### Table of band gaps for crystals of space group Amm2 that contain sulfur

We calculated the band gaps of 15 crystals of space group Amm2 that contain sulfur with r2SCAN, using GPAW, and collected the results in the table below. The mean atomic mass column is derived from the formula alone and is not part of the computed results. One limit to keep in mind: calculations of this kind do not show whether a crystal can be made, and some of these exist only on paper.

```
crystal,band gap (eV),mean atomic mass (u)
MgCdS2O8,4.615,27
Be3CdSeS3,2.037,39
Mg4TeS3,2.212,40
Mg2Zn2TeS3,1.579,50
Zn4TeS3,1.224,61
AlGaIn6S8,0.919,65
Ta3VS10,0.597,65
Zn4Se3S,1.943,66
Nb3Ag2TeS6,0.000,68
Mg2Cd2TeSeS2,1.642,68
Cu4Hg2GeSnS8,0.148,69
PbSnS2,0.796,98
ZnCd3Te3S,0.439,102
SnPbSeS,0.854,109
Ga2In6Te7S,0.168,110
```

- Broadly speaking, the crystals whose band gap is larger are the ones whose mean atomic mass is lower.
- The trend does not hold for SnPbSeS and Nb3Ag2TeS6. The band gap is 0.854 eV for SnPbSeS and 0.000 eV for Nb3Ag2TeS6, while the mean atomic mass is 109 u for SnPbSeS, which is higher than the 68 u of Nb3Ag2TeS6.
- On average, the band gap is 2.512 eV for the 4 crystals that contain magnesium and 0.830 eV for all others.
- The band gap is largest for MgCdS2O8 (4.615 eV) and smallest for Nb3Ag2TeS6 (0.000 eV).